# Computed band gap and ionisation energy: films that contain zinc

In this example we computed the band gap and ionisation energy of 11 films that contain zinc. Every calculation used r2SCAN+D3(BJ) and was run in VASP 6.6.1. All structures had been relaxed with PBEsol before we ran the calculations described here.

```
crystal            crystal structure                     film  band gap (eV)  ionisation energy (eV)
La2Zn2BiSbO2(100)                  –   8 Å, Bi at the surface          0.456                   2.876
LaZnSbO(100)                       –   8 Å, Sb at the surface          0.767                   3.066
ZnBi(001)                       Pbca                    8.3 Å          0.248                   4.208
Mg2ZnCdO4(001)                     –  12 Å, Cd at the surface          0.759                   4.412
Zn5TeSe2S2(100)                 Imm2                    4.0 Å          2.302                   5.375
ZnHgSe2(10-10)                P6_3mc                    3.6 Å          1.304                   5.535
ZnHg4Se5(11-20)                  R3m                    6.4 Å          1.145                   5.560
ZnTe(11-20)                 wurtzite                    8.5 Å          2.618                   5.591
MgZnO2(001)                        –  12 Å, Zn at the surface          1.705                   5.989
Zn2TeS(11-20)                   P3m1                    4.0 Å          3.429                   6.104
ZnS(110)                 zinc blende                   15.2 Å          2.935                   6.311
```

As a rule, a higher ionisation energy went along with a larger band gap in this table. The rule was a tendency, and it had exceptions. Not all crystals followed this. Compared with Zn5TeSe2S2(100), ZnHg4Se5(11-20) had a higher ionisation energy, 5.560 eV against 5.375 eV, and still a smaller band gap, 1.145 eV against 2.302 eV. The 4 crystals that contain oxygen had a mean ionisation energy of 4.086 eV. For the other crystals the mean was 5.526 eV.